# Films with (100) faces: computed work function and density of states near the Fermi level

We calculate the work function and density of states near the Fermi level of 12 films with (100) faces with LDA, using GPAW, and collect the results in the table below. The structures come from a prior relaxation with r2SCAN.

```
crystal        crystal structure    film  work function (eV)  DOS within 0.2 eV of the Fermi level (states/eV per atom)
NaZnSb(100)               P4/nmm  11.0 Å                3.84                                                      0.086
MgAlB4(100)                 Immm   9.1 Å                4.85                                                      0.188
Ag5Au4(100)               I4/mmm   8.6 Å                4.79                                                      0.301
Cd(100)                   I4/mmm  13.4 Å                4.23                                                      0.339
TaSiAs(100)               P4/nmm  10.4 Å                4.71                                                      0.461
NiGe(100)                   Pnma  10.6 Å                4.87                                                      0.462
Hf2TiN3(100)              P2_1/m   5.4 Å                4.21                                                      0.464
HfSi(100)                   Pnma  13.6 Å                3.14                                                      0.508
Sc5GeTe4(100)               I4/m  18.2 Å                3.55                                                      0.608
Hf2TaSi2(100)             P4/mbm  16.9 Å                4.21                                                      0.653
VWSi4(100)                  Cmmm  11.2 Å                4.42                                                      0.671
TlAuSe2(100)               I-4m2   3.7 Å                5.67                                                      1.141
```

TlAuSe2(100) has the highest density of states near the Fermi level in the table (1.141 states/eV per atom), and NaZnSb(100) has the lowest density of states near the Fermi level (0.086 states/eV per atom). Comparing the density of states near the Fermi level with the work function, we see no consistent pattern.